This log entry collects the elastic constant C44 and Poisson's ratio of 9 crystals of two elements, calculated at the MACE-MPA-0+D3(BJ) level in MACE.

| crystal | structure | C44 (GPa) | Poisson's ratio |
|---|---|---|---|
| HgI2 | P4_2/nmc | 3 | 0.3415 |
| SnSe2 | CdI2 type | 8 | 0.2543 |
| WS2 | R3m | 8 | 0.2427 |
| InSe | P6_3/mmc | 8 | 0.2944 |
| TiO2 | P3_121 | 13 | 0.1753 |
| Bi2S3 | R-3m | 16 | 0.2556 |
| SrO | rock salt | 54 | 0.2283 |
| HfO2 | fluorite | 66 | 0.3032 |
| SnC | zinc blende | 77 | 0.3600 |

Plotted against each other, elastic constant C44 and Poisson's ratio scatter without a clear trend in this set. The highest Poisson's ratio in the table belongs to SnC (0.3600), the lowest Poisson's ratio to TiO2 (0.1753). Mean Poisson's ratio: 0.2356 for the 3 crystals that contain oxygen, 0.2914 for all others.